The following table holds band gap, effective hole mass and volume per atom of 11 crystals that contain oxygen, as computed with PBEsol in VASP. The mean atomic mass is not a calculated result. It follows directly from the formula.

| crystal | structure | band gap (eV) | hole mass (mₑ) | volume per atom (Å³) | mean atomic mass (u) |
|---|---|---|---|---|---|
| SiCO4 | P2_1 | 6.27 | 2.6 | 9.9 | 17 |
| LuSc2AlO6 | P-6m2 | 3.45 | 1.1 | 11.9 | 39 |
| SrO2 | I4/mmm | 2.76 | 2.3 | 13.7 | 40 |
| YNbO4 | P2_1/c | 2.18 | 4.3 | 13.0 | 41 |
| Zr2HfSiO8 | I-42m | 4.01 | 2.0 | 10.5 | 43 |
| BaZrFe2O6 | R3 | 0.80 | 2.8 | 12.1 | 44 |
| Hf3Si2Ge2SnO16 | Pmm2 | 1.74 | 1.6 | 10.5 | 46 |
| Mg2Cd3O5 | R3m | 0.30 | 0.5 | 14.5 | 47 |
| La2HfTiO7 | Imma | 3.11 | 0.7 | 13.3 | 56 |
| LaScHf2O7 | C2 | 4.10 | 1.6 | 15.5 | 59 |
| SrHf2PbO6 | P4_2/mcm | 3.24 | 0.6 | 13.5 | 75 |

The band gap does not follow the volume per atom in any clear way here. LuSc2AlO6 matches BaZrFe2O6 closely in volume per atom (11.9 Å³ against 12.1 Å³) but not in band gap, where it has 3.45 eV against 0.80 eV. Measured band gaps are usually larger than those calculated with PBEsol.